## Density of states near the Fermi level and Fermi velocity across elemental crystals

We calculated the density of states near the Fermi level and Fermi velocity for 10 elemental crystals, using AM05 in Elk 10.4.9, and collected the results in the table that follows. Before any of this, the structures had been relaxed with a different method, PBEsol.

```
crystal      DOS within 0.2 eV of the Fermi level (states/eV per atom)  mean Fermi velocity (×10⁵ m/s)
Ru (hcp)                                                          0.79                            6.60
Re (hcp)                                                          0.85                            5.48
Os (hcp)                                                          0.57                            7.98
Tc (hcp)                                                          1.03                            5.28
Na (fcc)                                                          0.46                           10.57
Na (bcc)                                                          0.46                           10.55
In (I4/mmm)                                                       0.45                           15.16
Sr (bcc)                                                          1.16                            2.86
Ti (hcp)                                                          1.07                            2.75
Au (fcc)                                                          0.28                           13.36
```

On the whole, the higher the density of states near the Fermi level, the lower the Fermi velocity, as a rule rather than without fail. The tendency does not hold for every pair. In has the higher density of states near the Fermi level (0.45 states/eV per atom against 0.28 states/eV per atom for Au), yet its Fermi velocity of 15.16 ×10⁵ m/s is higher than that of Au, at 13.36 ×10⁵ m/s. Sr comes out with the highest density of states near the Fermi level in the table, 1.16 states/eV per atom, while Au has the lowest, 0.28 states/eV per atom.